For 15 crystals of space group P3m1 we calculated the minimum optical phonon frequency, elastic constant C11, elastic constant C13 and maximum zone-centre phonon frequency without LO shift with Stillinger-Weber, using LAMMPS, and collected the results in the table below.

| crystal | min. optical phonon at Γ (cm⁻¹) | C11 (GPa) | C13 (GPa) | max. phonon at Γ, no LO shift (cm⁻¹) |
|---|---|---|---|---|
| Cd2TeSe | 62.63 | 81 | 29 | 241.51 |
| Cd4Hg2Se5S | 28.92 | 94 | 33 | 339.78 |
| Zn3HgTe4 | 31.57 | 79 | 34 | 273.93 |
| Zn2Cd2Te3Se | 41.19 | 79 | 35 | 291.42 |
| Zn3Cd2HgSe6 | 29.42 | 108 | 36 | 322.65 |
| Hg4Se3S | 32.07 | 84 | 39 | 335.35 |
| Hg8Te2Se3S3 | 16.44 | 74 | 39 | 332.59 |
| Zn2HgTeSe2 | 40.75 | 104 | 40 | 312.91 |
| Hg6Te2SeS3 | 21.28 | 73 | 40 | 334.80 |
| Cd3Hg5S8 | 24.07 | 108 | 42 | 374.81 |
| Zn5CdSe3S3 | 42.76 | 118 | 49 | 438.87 |
| Zn5CdSe2S4 | 39.60 | 125 | 56 | 455.44 |
| Zn3CdS4 | 58.22 | 128 | 57 | 460.42 |
| Zn4Hg4SeS7 | 23.11 | 122 | 58 | 448.42 |
| ZnHg2S3 | 47.78 | 123 | 60 | 445.69 |

Of the crystals listed, Zn3CdS4 has the highest elastic constant C11 (128 GPa) and Hg6Te2SeS3 the lowest (73 GPa). Across the table, a higher maximum zone-centre phonon frequency without LO shift tends to go with a higher elastic constant C11. Hg6Te2SeS3 and Cd2TeSe are an example where the tendency fails: the maximum zone-centre phonon frequency without LO shift of Hg6Te2SeS3 is higher (334.80 cm⁻¹ against 241.51 cm⁻¹), and still its elastic constant C11, 73 GPa, is lower than the 81 GPa found for Cd2TeSe. On average, the elastic constant C11 is 82 GPa for the 6 crystals that contain tellurium, and 112 GPa for the rest.